Band gaps for a set of crystals of space group P3m1 that contain chlorine

Listed here are band gaps for 6 crystals of space group P3m1 that contain chlorine. They were obtained from calculations with SIESTA 5.4.2 at the PBE level. The calculations were performed on structures previously relaxed with PBEsol. The mean atomic mass is not a calculated quantity. It follows directly from the chemical formula.

\begin{tabular}{lrr}
\hline
crystal & mean atomic mass (u) & band gap (eV) \\
\hline
LiAgBrCl & 57.54 & 2.41 \\
NaAgBrCl & 61.55 & 2.17 \\
FeNiSbCl & 67.94 & 0.00 \\
CuAgBrCl & 71.69 & 0.70 \\
AgAuBrCl & 105.05 & 0.00 \\
AgHgBrCl & 105.95 & 0.00 \\
\hline
\end{tabular}

A larger band gap mostly goes with a lower mean atomic mass in this set. The tendency does not hold for CuAgBrCl compared with FeNiSbCl. With a larger band gap (0.70 eV, against 0.00 eV for FeNiSbCl), CuAgBrCl has a higher mean atomic mass, 71.69 u against 67.94 u.